For 13 crystals of space group R-3m, this entry gives volume per atom and density as obtained from SevenNet-l3i5 calculations in SevenNet 0.13.0.

| crystal | volume per atom (Å³) | density (g/cm³) |
|---|---|---|
| CoPtO2 | 10.6 | 11.244 |
| HfMoC2 | 11.4 | 10.849 |
| FePdSi4 | 14.2 | 5.341 |
| BaGeF6 | 14.6 | 4.606 |
| ZrTiN2 | 11.0 | 6.334 |
| RbYS2 | 27.8 | 3.564 |
| CoSn | 16.7 | 8.831 |
| CoIr | 12.7 | 16.392 |
| Ni2Cu3Rh3 | 12.7 | 10.076 |
| SiGe | 21.9 | 3.816 |
| CoNi6Pd | 11.5 | 9.341 |
| AgSnBi | 30.3 | 7.954 |
| Al4Cd | 18.4 | 3.987 |

In most cases, a crystal whose density is higher has a smaller volume per atom. Against the trend, CoIr combines a higher density than ZrTiN2 (16.392 g/cm³ versus 6.334 g/cm³) with a larger volume per atom (12.7 Å³ versus 11.0 Å³).

Density is mean atomic mass over volume per atom. For CoIr the volume per atom is larger than for ZrTiN2, but the mean atomic mass, 126 u against 42 u, is larger by more, so CoIr ends up denser. In this set the volume per atom is largest for AgSnBi (30.3 Å³) and smallest for CoPtO2 (10.6 Å³).